# Calculated gap between filled and empty levels, distance to the site's neighbours, change in volume per atom and substitution energy for lutetium-doped crystals

We start from 11 lutetium-doped crystals. For each of them the table gives the gap between filled and empty levels, distance to the site's neighbours, change in volume per atom and substitution energy, calculated at the r2SCAN level with VASP.

| crystal | crystal structure | defect | gap between filled and empty levels (eV) | mean distance to neighbours (Å) | change in volume (%) | substitution energy (eV) |
|---|---|---|---|---|---|---|
| Zr3GeO8 | I-42m | Lu-doped, cell of 24 atoms | 0.0 | 2.17 | 1.68 | 2.631 |
| In2O3 | R-3c | Lu-doped, cell of 30 atoms | 2.0 | 2.23 | 0.65 | −4.851 |
| Sc2Si2O7 | C2/m | Lu-doped, cell of 33 atoms | 5.0 | 2.24 | 1.24 | −0.239 |
| NaScO2 | I4_1/amd | Lu-doped, cell of 32 atoms | 4.0 | 2.24 | 1.67 | 0.046 |
| Ca2SiCO6 | R32 | Lu-doped, cell of 40 atoms | 0.0 | 2.25 | −0.08 | 1.170 |
| La2O3 | Ia-3 | Lu-doped, cell of 40 atoms | 3.7 | 2.29 | −1.61 | −0.002 |
| YBiO4 | I4_1/amd | Lu-doped, cell of 24 atoms | 1.3 | 2.36 | −0.92 | 0.312 |
| Cu2ZnSnS4 | I-42m | Lu-doped, cell of 32 atoms | 0.0 | 2.53 | 0.81 | −3.230 |
| Cu2ZnSnSe4 | I-4 | Lu-doped, cell of 32 atoms | 0.0 | 2.66 | 0.52 | −2.768 |
| CdSe | wurtzite | Lu-doped, cell of 36 atoms | 0.0 | 2.68 | 1.67 | −1.474 |
| RbLaS2 | R-3m | Lu-doped, cell of 28 atoms | 2.9 | 2.76 | −2.16 | 0.529 |

For these crystals, the gap between filled and empty levels and the distance to the site's neighbours appear to vary independently of each other.

The defects are neutral, and their energies are for atoms exchanged with the pure elements.